Results for crystals of space group P2/m: volume per atom, band gap and density

The following 9 crystals of space group P2/m were calculated with r2SCAN+D3(BJ) in the unnamed plane-wave code. The table gives their volume per atom, band gap and density. No calculation is needed for the mean atomic mass, which is fixed by the formula.

```
crystal,volume per atom (Å³),band gap (eV),mean atomic mass (u),density (g/cm³)
HfPtTe4,28.99,0.00,147.33,8.439
ScTaBi2Cl2,25.18,0.00,119.13,7.856
CaCuAuSn2,22.40,0.00,107.60,7.975
BiSbSe2S,27.08,0.33,104.15,6.385
ZrPtSe4,23.39,0.33,100.36,7.125
HfPtS4,20.58,0.99,83.64,6.747
HfNbCN,11.37,0.00,74.35,10.856
PtSnS4,20.82,1.22,73.67,5.877
TaNbS4,19.39,0.00,67.02,5.738
```

As a rule, the volume per atom rises as the mean atomic mass rises, although individual crystals deviate. Compare ScTaBi2Cl2 and BiSbSe2S: the mean atomic mass is 119.13 u for ScTaBi2Cl2 and 104.15 u for BiSbSe2S, so ScTaBi2Cl2 has the higher mean atomic mass. Its volume per atom is nevertheless smaller, at 25.18 Å³ against 27.08 Å³. HfNbCN and PtSnS4 have nearly the same mean atomic mass (74.35 u and 73.67 u) but clearly different volume per atom (11.37 Å³ and 20.82 Å³).